**Lithium interstitials in crystals that contain sulfur: defect formation energy and maximum shift of a host atom**

The table gives calculated values for 7 lithium interstitials in crystals that contain sulfur. It shows the defect formation energy and maximum shift of a host atom. We used PBEsol in the unnamed plane-wave code for all of them.

```
crystal     crystal structure                                                                     defect  defect formation energy (eV)  max. shift of a host atom (Å)
ZnCuS2                   P3m1  Li interstitial, +2% biaxial strain in the (0001) plane, cell of 37 atoms                          −2.2                          0.116
Ga4CdBi4S                  Cm                                          Li interstitial, cell of 31 atoms                          −0.6                          0.092
Cd5Te2SeS2                R3m                                          Li interstitial, cell of 31 atoms                          −0.5                          0.168
ZnCd5Se3S3               P3m1                                          Li interstitial, cell of 49 atoms                          −0.4                          0.128
LiHS                     Ama2                                          Li interstitial, cell of 49 atoms                           0.7                          0.611
BaAl2Se2S2               Cccm                                          Li interstitial, cell of 43 atoms                           0.7                          0.169
SrSO3                  P2_1/m                                          Li interstitial, cell of 31 atoms                           1.5                          0.254
```

Of all the crystals, the Li interstitial in LiHS has the largest maximum shift of a host atom (0.611 Å). The Li interstitial in Ga4CdBi4S has the smallest maximum shift of a host atom (0.092 Å). In most cases, a larger maximum shift of a host atom goes with a higher defect formation energy. There may be exceptions. An exception is the Li interstitial in ZnCuS2. Its maximum shift of a host atom is larger than that of the Li interstitial in Ga4CdBi4S, at 0.116 Å against 0.092 Å. Its defect formation energy is lower, though, at −2.2 eV against −0.6 eV. Of the crystals in the table, 3 contain cadmium. On average, their maximum shift of a host atom is 0.129 Å. For the remaining ones it is 0.287 Å.

We only look at neutral defects. Their energies refer to exchange of atoms with the pure elements.